Density and band gap for crystals of space group I-4m2 that contain oxygen, as calculated

The following table holds 16 crystals of space group I-4m2 that contain oxygen. For each of them the density and band gap were calculated with PBEsol, and the program used was Quantum ESPRESSO.

<table>
<tr><th>crystal</th><th>density (g/cm³)</th><th>band gap (eV)</th></tr>
<tr><td>Cd2Co3O5</td><td>6.2</td><td>0.0</td></tr>
<tr><td>NbCrO4</td><td>4.9</td><td>0.0</td></tr>
<tr><td>TiVO4</td><td>4.1</td><td>0.0</td></tr>
<tr><td>ZrNbSi2O8</td><td>4.8</td><td>0.0</td></tr>
<tr><td>LiLaV2O7</td><td>4.7</td><td>0.3</td></tr>
<tr><td>Sc3Ti2N3O4</td><td>4.2</td><td>0.4</td></tr>
<tr><td>Mg3Cd2O5</td><td>4.6</td><td>0.9</td></tr>
<tr><td>La2TeSO</td><td>5.9</td><td>1.6</td></tr>
<tr><td>ScNbO4</td><td>4.3</td><td>2.1</td></tr>
<tr><td>HfSiGeSnO8</td><td>6.5</td><td>2.9</td></tr>
<tr><td>TaNbB2O8</td><td>6.6</td><td>3.0</td></tr>
<tr><td>ZrSiO4</td><td>4.5</td><td>3.4</td></tr>
<tr><td>YTaSi2O8</td><td>5.7</td><td>3.5</td></tr>
<tr><td>Zr2TiSiO8</td><td>4.6</td><td>3.6</td></tr>
<tr><td>Zr2SiGeO8</td><td>5.0</td><td>4.7</td></tr>
<tr><td>LaYP2O8</td><td>4.5</td><td>5.5</td></tr>
</table>

In this table, the band gap and the density show no clear relation to each other. The 6 crystals that contain silicon have a mean band gap of 3.0 eV, the others one of 1.4 eV. Keep in mind that PBEsol tends to give band gaps below those found in measurements.